# The longitudinal speed of sound, transverse speed of sound and formation energy of crystals that contain tellurium

The table covers 12 crystals that contain tellurium. For each one it lists the longitudinal speed of sound, transverse speed of sound and formation energy, as calculated in SIESTA with WC.

| crystal | longitudinal speed of sound (km/s) | transverse speed of sound (km/s) | formation energy (eV/atom) |
|---|---|---|---|
| ZrRuTe (half-Heusler) | 5.31 | 2.8 | −0.68 |
| HfRuTe (half-Heusler) | 4.60 | 2.4 | −0.58 |
| Zn4TeSe2S (Pmm2) | 4.31 | 2.2 | −0.56 |
| Sn3TeSe2 (Immm) | 3.76 | 2.1 | −0.43 |
| Pb4TeSe3 (Cmmm) | 3.39 | 1.9 | −0.56 |
| GaAgTe2 (I-42d) | 3.50 | 1.6 | −0.16 |
| GaInHgTe4 (I-4) | 2.85 | 1.6 | −0.27 |
| CdPb2Te3 (P-3m1) | 3.05 | 1.6 | −0.35 |
| In2HgTe4 (I-42m) | 2.87 | 1.5 | −0.27 |
| Hg4Te3S (P-43m) | 3.11 | 1.4 | −0.18 |
| Hg3TeS2 (I-4m2) | 3.16 | 1.4 | −0.23 |
| Zn3PbTe4 (P-43m) | 2.86 | 0.6 | −0.15 |

If we sort the table by formation energy, Zn3PbTe4 comes out on top with −0.15 eV/atom and ZrRuTe at the bottom with −0.68 eV/atom. A higher formation energy usually goes with a lower transverse speed of sound in this table. This is a tendency, and it has exceptions. A counterexample is GaAgTe2, which has a higher formation energy than In2HgTe4 (−0.16 eV/atom against −0.27 eV/atom) and still a transverse speed of sound that is higher (1.6 km/s against 1.5 km/s). It helps to group the crystals. Those that contain selenium, 3 in all, have a mean formation energy of −0.52 eV/atom, while the others come to −0.32 eV/atom.